## Crystals that contain copper and their formation energy, volume per atom and density of states near the Fermi level

Set out below are the formation energy, volume per atom and density of states near the Fermi level of 16 crystals that contain copper. Every value was calculated with the unnamed plane-wave code, using r2SCAN.

```
crystal              formation energy (eV/atom)  volume per atom (Å³)  DOS within 0.2 eV of the Fermi level (states/eV per atom)
Cu2GeSe3 (Imm2)                          -0.294                 21.57                                                       0.13
TiTlCuN2 (P-4m2)                         -0.378                 16.46                                                       0.22
ThCu2Sn2 (P4/nmm)                        -0.372                 20.78                                                       0.25
ZnNiCu2 (P4/mmm)                         -0.118                 11.51                                                       0.27
Al3Cu (P4/mmm)                           -0.101                 14.61                                                       0.28
CuAu3 (Pmm2)                              0.017                 16.26                                                       0.30
Al4Cu3 (C2/m)                            -0.109                 13.68                                                       0.32
InCu2Sn (P-6m2)                          -0.004                 18.44                                                       0.32
CaCu2Sn2 (I4/mmm)                        -0.300                 21.32                                                       0.32
AlCu2Sn3 (Fmm2)                           0.144                 19.14                                                       0.34
NiCu4Sn (C2)                              0.041                 12.85                                                       0.38
InCu (CsCl type)                          0.140                 16.97                                                       0.38
CdCuGe2P4 (I-4)                          -0.095                 20.46                                                       0.48
Ni3Cu3Sb2 (P-4m2)                         0.024                 13.36                                                       0.48
CuPbSe2 (P4/mmm)                         -0.147                 23.21                                                       0.58
Ni4CuSn2Sb (I4/mmm)                       0.282                 16.45                                                       0.61
```

On the whole, crystals with a higher formation energy also have a higher density of states near the Fermi level, though the tendency is not without exceptions. Compare CuAu3 with CuPbSe2. With 0.017 eV/atom against -0.147 eV/atom, CuAu3 has a higher formation energy, yet its density of states near the Fermi level of 0.30 states/eV per atom is lower than the 0.58 states/eV per atom of CuPbSe2. Of the crystals in the table, Ni4CuSn2Sb has the highest formation energy, at 0.282 eV/atom, and TiTlCuN2 the lowest, at -0.378 eV/atom.